Listed below are 14 crystals that contain sulfur together with their formation energy and band gap, as calculated in the unnamed code at the r2SCAN+rVV10 level. The mean atomic mass is simply read off from the formula of each crystal, not obtained from the calculations.

```
crystal	formation energy (eV/atom)	band gap (eV)	mean atomic mass (u)
Sb4Te4SeS (P2/m)	-0.202	0.221	110.8
HgPbS2 (P-6m2)	-0.223	0.000	118.0
Ge4Se3S (Pm)	-0.238	1.130	69.9
W2Mo2Te5Se2S (Cm)	-0.392	0.812	115.6
MoSnSe2S2 (P3m1)	-0.450	0.000	72.8
PtMoSeS3 (Pm)	-0.498	0.000	77.7
In2Ge2S5 (P-3m1)	-0.544	0.000	59.5
TaPtSe2S2 (C2/m)	-0.647	0.000	99.7
ZnS (Cmcm)	-0.651	0.622	48.7
In6Se5S (Cm)	-0.669	0.860	93.0
Pb7SeS6 (C2/m)	-0.725	0.580	123.0
Pb2SO (Pmc2_1)	-0.824	1.229	115.6
HfTi2GeS8 (Pmm2)	-1.225	0.408	50.3
TaS2 (P6_3/mmc)	-1.278	0.000	81.7
```

For the formation energy, the extremes are Sb4Te4SeS (-0.202 eV/atom) and TaS2 (-1.278 eV/atom), the former being the highest and the latter the lowest. Knowing the mean atomic mass of a crystal here tells us little about its formation energy.